This table holds calculated band gap, electron affinity and ionisation energy for 7 films with (001) faces. The method is PBE+rVV10L, and the program is VASP 6.6.1. All crystal structures had first been relaxed with PBEsol.

```
crystal       crystal structure    film  band gap (eV)  electron affinity (eV)  ionisation energy (eV)
GeO2(001)                rutile   5.8 Å           2.26                    5.91                     8.2
SiO2(001)              P4_32_12   5.3 Å           3.24                    4.66                     7.9
ZrGeO4(001)              I4_1/a   7.9 Å           3.83                    3.70                     7.5
Al2O3(001)                 C2/m  21.9 Å           2.86                    3.73                     6.6
MgZr2O5(001)               Cmcm  10.4 Å           3.69                    1.68                     5.4
CdS2(001)                  Pa-3   6.3 Å           1.25                    3.89                     5.1
BaSe(001)             rock salt  13.1 Å           1.78                    2.46                     4.2
```

Of all entries, GeO2(001) has the largest electron affinity (5.91 eV) and MgZr2O5(001) the smallest (1.68 eV). The ionisation energy is mostly higher where the electron affinity is larger. CdS2(001) and ZrGeO4(001) break the pattern. The electron affinity of CdS2(001) is larger (3.89 eV against 3.70 eV), but its ionisation energy is lower (5.1 eV against 7.5 eV).